### How crystals that contain bismuth compare in shear modulus, longitudinal speed of sound, elastic constant C13 and bulk modulus

For 6 crystals that contain bismuth, we calculated the shear modulus, longitudinal speed of sound, elastic constant C13 and bulk modulus with AM05, using SIESTA, and gathered the results in the table.

| crystal | structure | shear modulus (GPa) | longitudinal speed of sound (km/s) | C13 (GPa) | bulk modulus (GPa) |
|---|---|---|---|---|---|
| LiBiCl6 | R-3 | 7 | 2.71 | 15 | 18 |
| NaMgBi | P4/nmm | 13 | 2.91 | 12 | 24 |
| BBiO4 | I-4 | 13 | 2.93 | 28 | 33 |
| BaMg2Bi2 | P-3m1 | 22 | 3.32 | 21 | 36 |
| LiBiF6 | R-3 | 20 | 3.47 | 25 | 37 |
| MgSn2Bi2 | R-3m | 19 | 3.00 | 34 | 43 |

There is a clear tendency here for a higher longitudinal speed of sound to come with a higher shear modulus. The trend does not hold for LiBiF6 and BaMg2Bi2. With 3.47 km/s against 3.32 km/s, LiBiF6 is the one whose longitudinal speed of sound is higher, but its shear modulus is lower (20 GPa against 22 GPa). No crystal in the table exceeds the shear modulus of BaMg2Bi2, at 22 GPa, and none falls below that of LiBiCl6, at 7 GPa.